The table lists 11 crystals that contain zirconium with their volume per atom and effective hole mass, calculated with PBE in VASP.

```
crystal             volume per atom (Å³)  hole mass (mₑ)
ZrHfSiSnO8 (I-4m2)                12.287           3.593
ZrSnO4 (Pc)                       12.194           2.566
CaSc2ZrO6 (R3)                    12.809           2.306
Sr2ZrSnO6 (C2/m)                  13.985           2.165
Zr3GeO8 (Pmmm)                    12.360           2.163
KZr2BiO6 (Amm2)                   14.832           1.851
Ca3Zr2HfO9 (P-3m1)                14.176           1.417
BaCaZr2O6 (I-42m)                 14.264           1.329
Zr2NiPtSn2 (R3m)                  20.726           0.586
Zr2TiPb3O9 (Amm2)                 14.294           0.585
Zr3TiSe8 (Amm2)                   29.543           0.273
```

The largest volume per atom in the table is found for Zr3TiSe8 (29.543 Å³), the smallest for ZrSnO4 (12.194 Å³). Crystals with a larger volume per atom mostly have a smaller effective hole mass. KZr2BiO6 and BaCaZr2O6 run against this. KZr2BiO6 has the larger volume per atom (14.832 Å³ against 14.264 Å³), but its effective hole mass, 1.851 mₑ, is larger than the 1.329 mₑ of BaCaZr2O6. ZrHfSiSnO8 and Zr3GeO8 have nearly the same volume per atom (12.287 Å³ and 12.360 Å³) but clearly different effective hole masses (3.593 mₑ and 2.163 mₑ).

The volumes from PBE usually exceed measured values slightly, which makes the densities slightly too low.